The minimum direct gaps in this table rest on calculations with PBE in VASP and cover 10 crystals of space group I-4m2. The calculations use crystal structures relaxed beforehand with another method, PBEsol. The formula of each crystal fixes its mean atomic mass, so this column is not a calculated result.

| crystal | mean atomic mass (u) | minimum direct gap (eV) |
|---|---|---|
| Ti2CO2 | 27.9 | 0.9 |
| LiCr4AsO8 | 29.8 | 1.0 |
| LiCr4SbO8 | 33.2 | 1.3 |
| LiCr4BiO8 | 39.4 | 1.4 |
| Si5Sn | 43.2 | 0.3 |
| Hf2TiSiO8 | 46.7 | 3.8 |
| Al2GaAs3 | 58.1 | 1.3 |
| AlGa4As3P2 | 59.3 | 1.3 |
| SiGe5 | 65.2 | 0.4 |
| Lu2ScInN4 | 70.7 | 0.6 |

Knowing the mean atomic mass of a crystal here says little about its minimum direct gap. The minimum direct gap climbs steadily along LiCr4AsO8 1.0 eV, LiCr4SbO8 1.3 eV, LiCr4BiO8 1.4 eV, where a single element descends its group.